### Values of electron affinity, ionisation energy and minimum direct gap across films that contain oxygen

We ran PBE0 calculations in the unnamed code on 9 films that contain oxygen and collected their electron affinity, ionisation energy and minimum direct gap in the table below. We did not relax the structures again here. They come from an earlier relaxation with PBEsol.

```
crystal	crystal structure	film	electron affinity (eV)	ionisation energy (eV)	minimum direct gap (eV)
LaAlO3(11-20)	R-3c	5.4 Å	1.3	7.2	5.96
Si2N2O(110)	Cmc2_1	4.7 Å	2.5	8.1	5.78
SiGeO4(110)	I4_1md	6.5 Å	4.5	10.1	5.61
TiO2(100)	Pbcn	6.8 Å	4.4	9.4	4.94
TiGeO4(010)	Cmmm	6.4 Å	5.3	9.5	4.23
ScZnInO4(11-20)	R3m	8.5 Å	2.5	6.7	4.19
MgGaInO4(11-20)	R3m	8.4 Å	3.2	7.3	4.10
Al2Ga2SiO8(001)	C2/m	7.5 Å	4.1	8.1	4.00
Bi2SeO2(100)	I4/mmm	3.9 Å	2.8	5.8	2.98
```

The ionisation energy and the electron affinity mostly rise together here, with a few crystals out of step. An exception to watch for is LaAlO3(11-20). Its ionisation energy of 7.2 eV is above the 5.8 eV of Bi2SeO2(100), and still its electron affinity (1.3 eV) is smaller than that of Bi2SeO2(100) (2.8 eV).